Crystals of space group R-3: effective electron mass and minimum direct gap

For 14 crystals of space group R-3, the table gives the effective electron mass and minimum direct gap that PBE calculations in GPAW yield. Before these calculations, the crystal structures were relaxed with PBEsol. Unlike the other columns, the mean atomic mass comes from the formula alone, not from the calculations.

| crystal | electron mass (mₑ) | minimum direct gap (eV) | mean atomic mass (u) |
|---|---|---|---|
| LiAsF6 | 1.2 | 5.19 | 24.5 |
| CdSnO3 | 0.2 | 1.27 | 55.8 |
| ZnSnBr6 | 0.3 | 0.80 | 82.9 |
| Na2NbSbO6 | 0.5 | 2.87 | 35.7 |
| Na2MoSnO6 | 0.9 | 2.48 | 35.7 |
| AlCoO3 | 1.8 | 1.33 | 26.8 |
| LiBiF6 | 1.2 | 2.80 | 41.2 |
| LiPF6 | 0.8 | 7.74 | 19.0 |
| CaMgC2O6 | 2.1 | 5.51 | 18.4 |
| Li8GeO6 | 0.7 | 4.28 | 14.9 |
| Na6InAuS4 | 0.9 | 1.07 | 48.2 |
| K6InAuS4 | 1.6 | 0.87 | 56.2 |
| LiSbF6 | 1.0 | 4.92 | 30.3 |
| Li8PbO6 | 0.7 | 2.77 | 23.9 |

The minimum direct gap ranges from 0.80 eV for ZnSnBr6 to 7.74 eV for LiPF6. When we move to crystals whose mean atomic mass is higher, the minimum direct gap mostly becomes smaller. Compare LiBiF6 with AlCoO3: the mean atomic mass is 41.2 u for LiBiF6 and 26.8 u for AlCoO3, while the minimum direct gap is 2.80 eV and 1.33 eV. So the crystal with the higher mean atomic mass here has the larger minimum direct gap. Another exception comes from LiSbF6 and Li8PbO6. The mean atomic mass of LiSbF6 is higher (30.3 u versus 23.9 u), yet LiSbF6 has a larger minimum direct gap than Li8PbO6, with 4.92 eV compared with 2.77 eV.